Point defects in crystals that contain boron and their maximum gap near the Fermi level and distance to the site's neighbours

So far, 13 point defects in crystals that contain boron have been calculated with PBEsol in VASP, and their maximum gap near the Fermi level and distance to the site's neighbours are listed in the table.

| crystal | crystal structure | defect | max. gap near the Fermi level (eV) | mean distance to neighbours (Å) |
|---|---|---|---|---|
| BN | wurtzite | 12.5% C | 3.91 | 1.59 |
| AlBN2 | C222 | 25% Si, +3% biaxial strain in the (110) plane | 2.62 | 1.79 |
| CrBO3 | R-3c | 16.7% Cl | 0.64 | 1.86 |
| Ga2B3N5 | Cm | Zn-doped, cell of 30 atoms | 2.68 | 1.94 |
| B6AsP5 | Cm | Si-doped, cell of 36 atoms | 0.97 | 2.01 |
| SiB3 | Imma | Sn-doped, cell of 32 atoms | 1.02 | 2.17 |
| BP | wurtzite | Sn-doped, cell of 36 atoms | 0.54 | 2.18 |
| GaB4P5 | Cm | Si-doped, cell of 30 atoms | 0.53 | 2.21 |
| BAs | zinc blende | 12.5% Te | 1.01 | 2.22 |
| ScBO3 | R-3c | 12.5% Sn | 2.64 | 2.23 |
| Al2B3P5 | Cm | Si-doped, cell of 30 atoms | 0.43 | 2.26 |
| AlB2Sb3 | Imm2 | Zn-doped, cell of 30 atoms | 0.23 | 2.53 |
| Ga5BAs6 | Pmm2 | Sb-doped, cell of 24 atoms | 0.25 | 2.57 |

As a rule, a larger distance to the site's neighbours goes along with a smaller maximum gap near the Fermi level in this table. Against this trend, ScBO3 with 12.5% Sn has a larger distance to the site's neighbours than CrBO3 with 16.7% Cl (2.23 Å and 1.86 Å), but its maximum gap near the Fermi level of 2.64 eV is larger than the 0.64 eV of CrBO3 with 16.7% Cl. Close in distance to the site's neighbours, at 2.22 Å and 2.23 Å, BAs with 12.5% Te and ScBO3 with 12.5% Sn still lie well apart in maximum gap near the Fermi level, with 1.01 eV and 2.64 eV.